**The mean nearest-neighbour distance and surface energy of films with (101) faces that contain nickel from calculation**

The table below lists the mean nearest-neighbour distance and surface energy of 13 films with (101) faces that contain nickel, all calculated with PET-OMat-S in UPET.

| crystal | crystal structure | film | mean nearest-neighbour distance (Å) | surface energy (J/m²) |
|---|---|---|---|---|
| Ga2NiSe4(101) | I-42m | 9.8 Å | 2.3685 | 0.401 |
| SrNi2As2(101) | I4/mmm | 7.6 Å | 2.4622 | 0.598 |
| In2Ni(101) | I4/mcm | 10.3 Å | 2.6442 | 0.637 |
| NiS(101) | P4_2/mmc | 14.2 Å | 2.1422 | 0.652 |
| NbNiGe2(101) | P4/nmm | 10.1 Å | 2.5025 | 1.550 |
| Co2NiSi6(101) | I4/mmm | 14.8 Å | 2.2992 | 1.568 |
| AlNi(101) | CsCl type | 12.2 Å | 2.4689 | 1.569 |
| Zr2Ni(101) | I4/mcm | 10.2 Å | 2.6346 | 1.630 |
| FeNi(101) | P4/mmm | 10.3 Å | 2.4835 | 2.149 |
| Ni2B(101) | I4/mcm | 4.9 Å | 2.0344 | 2.250 |
| NiMo(101) | P4/nmm | 10.9 Å | 2.4957 | 2.567 |
| Ta2Ni(101) | I4/mcm | 7.7 Å | 2.5271 | 2.648 |
| Ni4Mo(101) | I4/m | 8.9 Å | 2.4553 | 2.757 |

Ni4Mo(101) stands out with the highest surface energy in the table (2.757 J/m²), while the lowest surface energy belongs to Ga2NiSe4(101) (0.401 J/m²). We looked for a connection between surface energy and mean nearest-neighbour distance in these data but found none that is clear.